The table lists the maximum shift of a host atom, defect formation energy and outward shift of the neighbours of 17 point defects in crystals that contain indium, calculated with PBEsol in VASP 6.6.1.

```
crystal	crystal structure	defect	max. shift of a host atom (Å)	defect formation energy (eV)	mean outward shift of neighbours (Å)
In3SbP2	I-4m2	P vacancy, cell of 29 atoms	0.718	2.3	-0.342
Ga5InAs6	P31m	Ga vacancy (site 2 of 2), cell of 35 atoms	0.326	2.9	-0.306
GaInP2	R3m	P vacancy (next to 1 Ga and 3 In), cell of 27 atoms	0.458	2.2	-0.229
AlGaIn2S6	R3	Al-on-In antisite (site 2 of 2), cell of 30 atoms	0.178	-1.1	-0.139
GaIn2N3	P3m1	N vacancy (site 5 of 6), cell of 35 atoms	0.135	1.4	-0.090
In2Pd3PCl	R3m	Cl vacancy, cell of 27 atoms	0.127	1.7	-0.079
In3Bi2Sb	Pmm2	In vacancy (site 3 of 4), cell of 23 atoms	0.234	0.9	-0.057
MgIn2	C2/m	Mg-on-In antisite, cell of 27 atoms	0.165	0.2	-0.016
Ga4In2As3P3	Cm	As-on-In antisite (next to 4 As), cell of 24 atoms	0.104	1.4	-0.011
ScInO3	R3m	O vacancy (site 1 of 3), cell of 34 atoms	0.041	6.3	-0.002
InAuO2	R-3m	In-on-Au antisite, cell of 28 atoms	0.147	-1.3	0.044
AlInO3	C2/m	O vacancy (site 1 of 3), cell of 29 atoms	0.292	4.7	0.077
Al3InAs3N	Cm	As vacancy (site 1 of 2), cell of 31 atoms	1.542	2.2	0.097
Mg4InSb	R-3m	Sb-on-In antisite, cell of 24 atoms	0.131	-0.3	0.119
InAgS2	I-42d	S vacancy, cell of 31 atoms	0.745	1.9	0.130
Sc5In2N7	C2/m	Sc vacancy (site 1 of 3), cell of 27 atoms	0.149	9.4	0.143
In5AgSe8	P-42m	In vacancy (site 2 of 2), cell of 27 atoms	0.540	2.9	0.526
```

The maximum shift of a host atom gives no clear guide to the defect formation energy here. With almost equal maximum shift of a host atom, 0.147 Å for the In-on-Au antisite in InAuO2 and 0.149 Å for the Sc vacancy in Sc5In2N7, the two still differ clearly in defect formation energy, -1.3 eV against 9.4 eV. The maximum shift of a host atom ranges from 0.041 Å for the O vacancy in ScInO3 to 1.542 Å for the As vacancy in Al3InAs3N. The 3 crystals that contain aluminium have a mean maximum shift of a host atom of 0.671 Å, the others one of 0.287 Å. Neutral defects only, with energies for exchange of atoms with the pure elements.